**Table of heat capacity at 300 K, elastic constant C11 and linear thermal expansion coefficient at 300 K for crystals that contain aluminium**

We calculate the heat capacity at 300 K, elastic constant C11 and linear thermal expansion coefficient at 300 K of 9 crystals that contain aluminium. We use PET-OMAD-S and run the calculations in UPET 0.3.1. The table below shows the results.

```json
[
  {"crystal": "AlBN2 (P-4m2)", "isobaric heat capacity at 300 K (J/(K·mol of atoms))": 13.2, "C11 (GPa)": 538.08, "linear thermal expansion at 300 K (×10⁻⁶/K)": 3.31},
  {"crystal": "AlGa2SbP2 (P3m1)", "isobaric heat capacity at 300 K (J/(K·mol of atoms))": 22.3, "C11 (GPa)": 118.84, "linear thermal expansion at 300 K (×10⁻⁶/K)": 3.56},
  {"crystal": "Al3Ag (R-3m)", "isobaric heat capacity at 300 K (J/(K·mol of atoms))": 24.2, "C11 (GPa)": 129.16, "linear thermal expansion at 300 K (×10⁻⁶/K)": 20.92},
  {"crystal": "AlGa2N3 (P3m1)", "isobaric heat capacity at 300 K (J/(K·mol of atoms))": 17.1, "C11 (GPa)": 354.23, "linear thermal expansion at 300 K (×10⁻⁶/K)": 3.68},
  {"crystal": "HfAlPd2 (Heusler)", "isobaric heat capacity at 300 K (J/(K·mol of atoms))": 24.6, "C11 (GPa)": 186.01, "linear thermal expansion at 300 K (×10⁻⁶/K)": 13.34},
  {"crystal": "AlInO3 (P6_3/mmc)", "isobaric heat capacity at 300 K (J/(K·mol of atoms))": 18.4, "C11 (GPa)": 296.77, "linear thermal expansion at 300 K (×10⁻⁶/K)": 5.48},
  {"crystal": "AlBAsN (R3m)", "isobaric heat capacity at 300 K (J/(K·mol of atoms))": 17.0, "C11 (GPa)": 295.34, "linear thermal expansion at 300 K (×10⁻⁶/K)": 3.66},
  {"crystal": "AlCuAg (P3m1)", "isobaric heat capacity at 300 K (J/(K·mol of atoms))": 23.4, "C11 (GPa)": 173.83, "linear thermal expansion at 300 K (×10⁻⁶/K)": 9.31},
  {"crystal": "Al3Ni (P-6m2)", "isobaric heat capacity at 300 K (J/(K·mol of atoms))": 23.7, "C11 (GPa)": 151.25, "linear thermal expansion at 300 K (×10⁻⁶/K)": 22.64}
]
```

Crystals with a larger linear thermal expansion coefficient at 300 K mostly have a higher heat capacity at 300 K as well. AlGa2SbP2 has a linear thermal expansion coefficient at 300 K of 3.56 ×10⁻⁶/K and a heat capacity at 300 K of 22.3 J/(K·mol of atoms). AlGa2N3 has a larger linear thermal expansion coefficient at 300 K, 3.68 ×10⁻⁶/K. Its heat capacity at 300 K, 17.1 J/(K·mol of atoms), is nonetheless lower. This pair goes against the trend. Al3Ni and HfAlPd2 also break the trend. Al3Ni has the larger linear thermal expansion coefficient at 300 K, 22.64 ×10⁻⁶/K against 13.34 ×10⁻⁶/K. Yet its heat capacity at 300 K is lower than that of HfAlPd2, 23.7 J/(K·mol of atoms) against 24.6 J/(K·mol of atoms).